Here we present formation energy and refractive index for 10 crystals that contain titanium, all calculated with PBE in VASP.

<table>
<tr><th>crystal</th><th>formation energy (eV/atom)</th><th>long-wavelength refractive index</th></tr>
<tr><td>HfTiO4 (P4/nbm)</td><td>-3.26</td><td>2.45</td></tr>
<tr><td>BaSr2HfTi2O9 (P-3m1)</td><td>-3.22</td><td>2.37</td></tr>
<tr><td>SrTiO3 (Amm2)</td><td>-3.16</td><td>2.43</td></tr>
<tr><td>TiO2 (Pnma)</td><td>-3.06</td><td>2.09</td></tr>
<tr><td>TiSiO4 (I4_1md)</td><td>-2.75</td><td>2.43</td></tr>
<tr><td>ZrTiPb2O6 (Pmm2)</td><td>-2.40</td><td>2.48</td></tr>
<tr><td>ZrTiSn2O6 (Pmm2)</td><td>-2.36</td><td>2.50</td></tr>
<tr><td>SrTiSnPbO6 (F-43m)</td><td>-2.25</td><td>2.46</td></tr>
<tr><td>ZrTiGe2O6 (Fm-3m)</td><td>-2.04</td><td>3.00</td></tr>
<tr><td>Mg4TiN4 (P-43m)</td><td>-0.61</td><td>2.52</td></tr>
</table>

In this set, the refractive index spans 2.09 (TiO2) to 3.00 (ZrTiGe2O6). The formation energy and the refractive index broadly rise together: where the formation energy is higher, the refractive index is mostly higher. The trend does not hold for TiO2 and HfTiO4. Although TiO2 has the higher formation energy (-3.06 eV/atom versus -3.26 eV/atom), its refractive index of 2.09 is lower than the 2.45 of HfTiO4.